Calculated band gap, volume per atom and lattice parameter c of crystals of space group R-3c that contain oxygen

This table gives calculated band gap, volume per atom and lattice parameter c for 8 crystals of space group R-3c that contain oxygen. The calculations used RPBE and were run in SIESTA 5.4.2. No calculation is involved in the mean atomic mass, which is obtained from the formula of each crystal.

| crystal | band gap (eV) | volume per atom (Å³) | mean atomic mass (u) | c (Å) |
|---|---|---|---|---|
| Y2O3 | 4.60 | 15.14 | 45.16 | 15.3224 |
| In2O3 | 0.69 | 13.88 | 55.53 | 14.9673 |
| Sc2O3 | 4.11 | 12.16 | 27.58 | 14.4169 |
| Ti2O3 | 0.00 | 10.79 | 28.75 | 14.1338 |
| LaAlO3 | 3.91 | 11.36 | 42.78 | 13.2791 |
| AlGaO3 | 2.67 | 9.69 | 28.94 | 13.2133 |
| Al2O3 | 5.71 | 8.87 | 20.39 | 13.1438 |
| YAlO3 | 5.01 | 10.60 | 32.78 | 12.8671 |

As a rule, though with some exceptions, the lattice parameter c is larger for crystals whose volume per atom is larger. The tendency does not hold for LaAlO3 and Ti2O3: LaAlO3 has the larger volume per atom of the two, 11.36 Å³ against 10.79 Å³, but its lattice parameter c, 13.2791 Å, is smaller than that of Ti2O3, 14.1338 Å.